# Computed values for point defects in crystals that contain tantalum: distance to the site's neighbours and density of states near the Fermi level

The following table gives calculated values for 11 point defects in crystals that contain tantalum: the distance to the site's neighbours and density of states near the Fermi level, obtained with PBEsol in VASP.

```
crystal,crystal structure,defect,mean distance to neighbours (Å),DOS within 0.4 eV of the Fermi level (states/eV per atom)
TiTaAl4,Amm2,"Zn-doped, cell of 36 atoms",2.7847,0.43
Ta,bcc,3.12% Zr,2.8906,1.29
TaN,WC type,5.56% O,2.2417,0.07
TaNb4N5,P-6m2,25% Bi,2.6966,0.31
TaNbN,Cm,11.1% Sn,2.3781,0.39
ZrTi2TaSi8,Pmm2,3.12% Sb,2.7131,0.38
TaGe2,P6_222,16.7% Zn,2.7687,0.30
Ti3TaSi4,Pmmm,6.25% Sn,2.8548,0.60
TaNb3As2P2,Pmm2,12.5% Si,2.5690,0.28
Ta2Si3C5,R3m,16.7% Ga,2.0439,0.27
TaWMo2,P2/m,12.5% Zr,2.7757,0.47
```

The largest distance to the site's neighbours belongs to Ta with 3.12% Zr, at 2.8906 Å. The smallest distance to the site's neighbours belongs to Ta2Si3C5 with 16.7% Ga, at 2.0439 Å. As a tendency, a larger distance to the site's neighbours goes with a higher density of states near the Fermi level. A few crystals may depart from it. Not every pair follows the tendency. TaGe2 with 16.7% Zn has the larger distance to the site's neighbours (2.7687 Å, compared with 2.3781 Å for TaNbN with 11.1% Sn), yet its density of states near the Fermi level is lower (0.30 states/eV per atom, compared with 0.39 states/eV per atom).